# Computed density of states near the Fermi level, work function and net spin moment per atom for a set of films with (001) faces

For 11 films with (001) faces, the table reports density of states near the Fermi level, work function and net spin moment per atom as obtained from calculations with PBE. These calculations were carried out in SIESTA. The geometries used here come from an earlier relaxation with PBEsol.

```
crystal          crystal structure    film  DOS within 0.2 eV of the Fermi level (states/eV per atom)  work function (eV)  net moment per atom (μB)
FeCo(001)                     Imma   7.9 Å                                                      0.740                 4.7                      2.23
CrFeSi2(001)                  P2_1  13.5 Å                                                      0.757                 4.4                      0.34
MnCoSi(001)                   Pnma   6.8 Å                                                      0.829                 4.0                      1.25
MnFe2(001)                    Fmmm  17.8 Å                                                      1.145                 4.6                      1.74
Ni2Pt(001)                    Immm   7.7 Å                                                      1.658                 4.0                      0.61
VO2(001)                  P4_2/mnm   7.0 Å                                                      0.428                 4.6                      0.20
Co3Cu2(001)                   C2/m  11.8 Å                                                      0.997                 4.0                      0.99
MnSe(001)                rock salt   7.9 Å                                                      0.317                 4.2                      2.36
MgMnGe(001)                 P4/nmm   6.4 Å                                                      0.578                 3.0                      0.75
MnAl2ReSn2(001)              P-4m2  18.3 Å                                                      0.372                 4.3                      0.47
Sr2CrO4(001)                I4/mmm  18.8 Å                                                      0.384                 2.2                      0.28
```

Of the crystals listed, FeCo(001) has the largest work function, at 4.7 eV. The smallest work function belongs to Sr2CrO4(001), at 2.2 eV. Within this table, the work function and the net spin moment per atom show no evident correlation. The mean work function is 4.6 eV over the 3 crystals that contain iron. Over all other crystals it is 3.8 eV.